The table lists mean nearest-neighbour distance, basal-plane product of resistivity and mean free path and elastic constant C12 for 10 crystals of space group P-3m1. All values were calculated with PBEsol in the unnamed plane-wave code.

| crystal | mean nearest-neighbour distance (Å) | basal-plane product of resistivity and mean free path (×10⁻¹⁶ Ω m²) | C12 (GPa) |
|---|---|---|---|
| ZrSi2N3 | 1.9975 | 7.118 | 202.32 |
| VWC2 | 2.1307 | 7.965 | 150.28 |
| TaVC2 | 2.1583 | 11.947 | 124.00 |
| TiNb2C3 | 2.1942 | 9.191 | 148.25 |
| Hf3C2N | 2.2698 | 13.165 | 123.56 |
| ZrHf2CN2 | 2.2753 | 8.432 | 136.10 |
| Al3Ni2Rh | 2.5034 | 8.309 | 135.04 |
| In2CuAu | 2.6548 | 8.393 | 83.16 |
| Lu3Sb2S | 2.8565 | 21.259 | 37.23 |
| SrSn2Sb2 | 3.0565 | 17.823 | 58.25 |

Compare elastic constant C12 and mean nearest-neighbour distance. In most cases, the crystal with the higher elastic constant C12 has the smaller mean nearest-neighbour distance. Compare ZrHf2CN2 with TaVC2. ZrHf2CN2 has the higher elastic constant C12: 136.10 GPa against 124.00 GPa. Its mean nearest-neighbour distance is larger, though: 2.2753 Å against 2.1583 Å. Al3Ni2Rh and Hf3C2N are another exception. The elastic constant C12 of Al3Ni2Rh is higher, 135.04 GPa against 123.56 GPa. Yet its mean nearest-neighbour distance is larger: 2.5034 Å against 2.2698 Å.